Films that contain sulfur: work function and surface energy

The table below lists the work function and surface energy of 16 films that contain sulfur, calculated with PBEsol in Quantum ESPRESSO.

| crystal | crystal structure | film | work function (eV) | surface energy (J/m²) |
|---|---|---|---|---|
| AgS(010) | C2/c | 4.2 Å | 5.403 | 0.8 |
| Ni3S2(0001) | R32 | 4.7 Å | 5.359 | 1.5 |
| Cd2SeS(110) | P4/mmm | 13.8 Å | 5.086 | 0.3 |
| CrAgS2(11-20) | R3m | 5.2 Å | 5.018 | 0.8 |
| NbPS(001) | Immm | 6.0 Å | 5.016 | 1.6 |
| NiS(11-20) | NiAs type | 3.4 Å | 4.966 | 0.3 |
| OsS2(100) | Pnnm | 18.0 Å | 4.951 | 2.4 |
| Pd4S(100) | P-42_1c | 10.2 Å | 4.890 | 1.7 |
| TlNi2S2(101) | I4/mmm | 7.1 Å | 4.836 | 0.5 |
| RuSbS(001) | P2_1/c | 8.6 Å | 4.669 | 1.3 |
| Pb4SeS3(11-20) | R-3m | 10.5 Å | 4.384 | 0.5 |
| InS(010) | Pnnm | 21.3 Å | 4.371 | 0.8 |
| Sn5Se4S(11-20) | R-3m | 6.3 Å | 4.192 | 0.5 |
| Ta4SeS(110) | P4mm | 7.1 Å | 4.183 | 1.7 |
| Bi3Se2S(11-20) | P-3m1 | 9.0 Å | 3.873 | 0.4 |
| Hf3S4(001) | C2/m | 11.2 Å | 3.718 | 0.5 |

Knowing the work function of a crystal in this table says little about its surface energy.